### Crystals of space group P-4m2: elastic constant C33 and longitudinal speed of sound

All the values in the table below come from calculations, not measurements: PBEsol in VASP was used to work out the elastic constant C33 and longitudinal speed of sound of 7 crystals of space group P-4m2.

```
crystal     C33 (GPa)  longitudinal speed of sound (km/s)
TaW7            592.6                                 5.1
Nb2Co2SiGe      351.8                                 6.8
HfSiC2          283.5                                 5.5
Pd2NCl          262.6                                 4.6
Zn3CdO4         158.2                                 5.4
Al4Bi3As         69.8                                 3.8
AlInBi2          53.4                                 3.1
```

The elastic constant C33 and the longitudinal speed of sound tend to rise together in this table, although not without exception. Compared with HfSiC2, TaW7 has the higher elastic constant C33 (592.6 GPa against 283.5 GPa), yet its longitudinal speed of sound of 5.1 km/s is lower than the 5.5 km/s of HfSiC2. The longitudinal speed of sound ranges from 3.1 km/s for AlInBi2 up to 6.8 km/s for Nb2Co2SiGe.